The density and mean nearest-neighbour distance of some crystals of space group Pmc2_1

The table lists the density and mean nearest-neighbour distance of 13 crystals of space group Pmc2_1. All values were calculated with MACE-MPA-0 in MACE.

| crystal | density (g/cm³) | mean nearest-neighbour distance (Å) |
|---|---|---|
| Ta2NbN3 | 12.102 | 2.0627 |
| ZrIr2MoSi2 | 11.489 | 2.4846 |
| SrTaNO2 | 7.694 | 2.0944 |
| GaInN2 | 6.425 | 2.0197 |
| BiSbTe3 | 6.384 | 2.9592 |
| BiSbSe3 | 6.207 | 2.7348 |
| AlIn3N4 | 6.099 | 2.0456 |
| ZnHgS2 | 5.874 | 2.4178 |
| InAlN2 | 5.411 | 1.9690 |
| GaInAs2 | 5.183 | 2.5440 |
| GaInP2 | 4.313 | 2.4424 |
| LiTeH | 3.248 | 2.0643 |
| MgZnS2 | 2.944 | 2.3876 |

Of all the crystals, BiSbTe3 has the largest mean nearest-neighbour distance (2.9592 Å). InAlN2 has the smallest mean nearest-neighbour distance (1.9690 Å). Looking at the density and the mean nearest-neighbour distance together, we find no clear relation between them.